For 13 crystals that contain vanadium, the formation energy, density and Fermi velocity were calculated with PBE, using VASP. The results are gathered in the table below. As a rule, PBE slightly overestimates volumes, and as a result it slightly underestimates densities.

| crystal | structure | formation energy (eV/atom) | density (g/cm³) | mean Fermi velocity (×10⁵ m/s) |
|---|---|---|---|---|
| V2CO | P4/mmm | -1.02 | 5.88 | 3.13 |
| TaVN2 | P4/mmm | -0.95 | 10.81 | 4.75 |
| V2N | R-3m | -0.84 | 6.01 | 2.91 |
| VWN2 | P-6m2 | -0.71 | 11.44 | 4.30 |
| NbVBC | R3m | -0.49 | 6.53 | 3.61 |
| VMoAs2 | P-3m1 | -0.34 | 7.81 | 3.15 |
| VWC2 | P-6m2 | -0.18 | 9.35 | 4.60 |
| V2H | C222 | -0.15 | 5.78 | 3.33 |
| VC | WC type | -0.14 | 5.63 | 2.45 |
| V3Mn | Cmmm | -0.11 | 6.82 | 3.67 |
| V2AlCu | P3m1 | 0.04 | 5.84 | 2.30 |
| LuVMo2 | P2/m | 0.28 | 9.94 | 3.38 |
| V2Ni | antifluorite | 0.46 | 6.12 | 2.31 |

There is a tendency in the table for the Fermi velocity to be higher where the density is higher. We should not read too much into this tendency. For V2Ni the density is 6.12 g/cm³ and for V2H it is 5.78 g/cm³, so V2Ni has the higher density. Its Fermi velocity, however, is lower, at 2.31 ×10⁵ m/s against 3.33 ×10⁵ m/s. If we take the 3 crystals that contain nitrogen, their mean density is 9.42 g/cm³. For the remaining crystals it is 6.97 g/cm³.